This table collects 16 crystals of four elements together with their formation energy and density. The values come from calculations with PBEsol, run in GPAW. The mean atomic mass only depends on which atoms are in the formula, so it is not part of the calculated results. Calculations of this kind say nothing about whether each of these crystals can be made, and some of them exist only on paper.

| crystal | structure | formation energy (eV/atom) | mean atomic mass (u) | density (g/cm³) |
|---|---|---|---|---|
| Au2SnBi2Sb | Pmm2 | -0.058 | 175.4 | 10.9 |
| PtIrSiGe | Pm | -0.615 | 122.0 | 13.4 |
| SrAg4BiSb | R3m | -0.262 | 121.4 | 8.7 |
| Lu4AsPSe3 | P-6m2 | -1.289 | 115.9 | 7.7 |
| Zr2InNiAu | Cmmm | -0.587 | 110.6 | 10.0 |
| Cs2Zn3GeAs4 | C222 | -0.320 | 83.4 | 5.5 |
| AlGa3In4As8 | I-4m2 | -0.256 | 80.9 | 5.3 |
| HfTi2Pb3S9 | Cmmm | -0.881 | 79.0 | 5.9 |
| Ge3SnSe3S | Pmm2 | -0.291 | 75.7 | 5.6 |
| Si5Ge4Sn3C4 | P3m1 | 0.497 | 52.2 | 4.9 |
| ZrSi4Ge4C | Cm | 0.196 | 50.6 | 4.4 |
| ZrTi3Si3Ge | Pm | -0.825 | 49.0 | 5.2 |
| BaAl2SnO6 | R32 | -2.395 | 40.6 | 6.1 |
| CaY2CrO6 | R-3 | -2.947 | 36.6 | 4.9 |
| ZnAl4CdO8 | F-43m | -2.564 | 29.6 | 4.9 |
| RbNaH2O2 | Pm | -1.290 | 23.7 | 2.5 |

Crystals with a higher mean atomic mass mostly have a higher density as well. Here is one case that does not fit: the mean atomic mass is 80.9 u for AlGa3In4As8 and 40.6 u for BaAl2SnO6, while the density is 5.3 g/cm³ for AlGa3In4As8 and 6.1 g/cm³ for BaAl2SnO6, so AlGa3In4As8 has the lower density of the two. Why is AlGa3In4As8 the less dense of the two, even though its atoms are heavier? Each atom takes up more room: 25.43 Å³ against 11.08 Å³ for BaAl2SnO6. Density is the mean atomic mass divided by the volume per atom, so the extra room more than makes up for the extra mass.